For each of 6 films with (001) faces, the table shows the electron affinity and ionisation energy. These are calculated values (r2SCAN+D3(BJ), VASP 6.6.1). The crystal structures were relaxed beforehand with PBE.

| crystal | crystal structure | film | electron affinity (eV) | ionisation energy (eV) |
|---|---|---|---|---|
| KF(001) | – | 8 Å, K at the surface | 0.4 | 6.344 |
| Ag2Te(001) | P2_1/c | 3.9 Å | 4.0 | 4.067 |
| TeO2(001) | P2_12_12_1 | 17.6 Å | 3.9 | 7.228 |
| LaBi(001) | rock salt | 6.7 Å | 3.7 | 3.858 |
| CdSnO3(001) | Pnma | 11.1 Å | 5.8 | 6.893 |
| KNa2F3(001) | – | 8 Å, Na at the surface | 1.4 | 6.976 |

The highest ionisation energy belongs to TeO2(001) (7.228 eV), the lowest ionisation energy to LaBi(001) (3.858 eV). In this set, the ionisation energy and the electron affinity seem to vary independently of each other. The ionisation energy of CdSnO3(001) (6.893 eV) is close to that of KNa2F3(001) (6.976 eV). Their electron affinity, however, differs clearly, at 5.8 eV against 1.4 eV.